Table of mean nearest-neighbour distance, formation energy and density for crystals of space group P-6m2

For 19 crystals of space group P-6m2, the mean nearest-neighbour distance, formation energy and density given below were calculated with rev-vdW-DF2 using Quantum ESPRESSO 7.5.

<table>
<tr><th>crystal</th><th>mean nearest-neighbour distance (Å)</th><th>formation energy (eV/atom)</th><th>density (g/cm³)</th></tr>
<tr><td>BeSiN2</td><td>1.689</td><td>−0.29</td><td>2.8</td></tr>
<tr><td>AlB3P2N2</td><td>1.770</td><td>−0.13</td><td>2.3</td></tr>
<tr><td>AlB3PN3</td><td>1.788</td><td>1.37</td><td>2.1</td></tr>
<tr><td>Al2B2PN3</td><td>1.859</td><td>0.95</td><td>2.0</td></tr>
<tr><td>Mo2TeS3</td><td>2.499</td><td>−0.77</td><td>5.9</td></tr>
<tr><td>NbMoSe2S2</td><td>2.507</td><td>−0.95</td><td>5.7</td></tr>
<tr><td>MoSnS4</td><td>2.517</td><td>−0.52</td><td>4.7</td></tr>
<tr><td>ZnPbSeS</td><td>2.523</td><td>−0.40</td><td>5.5</td></tr>
<tr><td>WTeS</td><td>2.588</td><td>−0.40</td><td>8.8</td></tr>
<tr><td>NbReTe2S2</td><td>2.610</td><td>−0.33</td><td>7.5</td></tr>
<tr><td>ReTeSe</td><td>2.623</td><td>0.11</td><td>9.5</td></tr>
<tr><td>ReMoTe2Se2</td><td>2.629</td><td>−0.14</td><td>8.3</td></tr>
<tr><td>Mo2Te3S</td><td>2.658</td><td>−0.39</td><td>7.2</td></tr>
<tr><td>HfMoTe2S2</td><td>2.690</td><td>−0.67</td><td>7.4</td></tr>
<tr><td>SiPb2C</td><td>2.761</td><td>2.06</td><td>6.8</td></tr>
<tr><td>ZnPbBiI</td><td>2.853</td><td>−0.15</td><td>7.2</td></tr>
<tr><td>Cd3SnBr8</td><td>2.878</td><td>−0.93</td><td>4.7</td></tr>
<tr><td>ZnPbBiBr</td><td>2.896</td><td>−0.28</td><td>7.9</td></tr>
<tr><td>Ge3SnBr8</td><td>2.901</td><td>−0.71</td><td>4.1</td></tr>
</table>

The table shows no clear relation between the mean nearest-neighbour distance and the formation energy.